### Minimum optical phonon frequency, volume per atom and elastic constant C33 of crystals of space group P4/mmm

The table below lists the minimum optical phonon frequency, volume per atom and elastic constant C33 of 17 crystals of space group P4/mmm, all calculated with PBE in Quantum ESPRESSO.

| crystal | min. optical phonon at Γ (cm⁻¹) | volume per atom (Å³) | C33 (GPa) |
|---|---|---|---|
| BaPbO2 | −235.78 | 20.0 | 143.42 |
| BaSrSeO | −162.66 | 27.7 | 85.26 |
| Ba2NbAlO6 | −85.04 | 13.2 | 207.55 |
| BaSrSO | −163.87 | 25.7 | 93.94 |
| HfTiCN | 217.17 | 11.1 | 517.75 |
| BaSrTeO | −158.05 | 32.0 | 71.42 |
| Na2TaNbO6 | −174.15 | 12.6 | 423.78 |
| NaCuCl2 | −94.61 | 19.5 | 54.91 |
| ScGaN2 | 72.55 | 10.8 | 295.31 |
| CsPbIF2 | −144.04 | 33.6 | 39.48 |
| CsRbH2 | 44.48 | 30.7 | 21.98 |
| ScBN2 | −741.10 | 9.4 | 326.32 |
| TiTaAl5Co | 55.01 | 15.2 | 226.27 |
| SrCaF4 | 126.48 | 15.3 | 135.85 |
| Rb5ICl4 | −28.96 | 39.8 | 30.99 |
| K5ICl4 | −36.43 | 34.6 | 39.29 |
| La2PN | −205.34 | 23.6 | 175.88 |

There is a general tendency for the elastic constant C33 to be lower in crystals whose volume per atom is larger. Exceptions exist. For BaSrSO, the volume per atom is 25.7 Å³ and the elastic constant C33 93.94 GPa, for NaCuCl2 they are 19.5 Å³ and 54.91 GPa, so the volume per atom of BaSrSO is larger while its elastic constant C33 is higher. Of all entries, HfTiCN has the highest elastic constant C33 at 517.75 GPa, and CsRbH2 has the lowest elastic constant C33 at 21.98 GPa. The 4 crystals that contain nitrogen have a mean elastic constant C33 of 328.81 GPa. The rest average 121.09 GPa. The series BaSrSO 93.94 GPa, BaSrSeO 85.26 GPa, BaSrTeO 71.42 GPa swaps a single element for the next one down the same group, and the elastic constant C33 goes down each time. The table lists phonon frequencies. Those with a minus sign are imaginary, so a structure that has one is not stable in this form.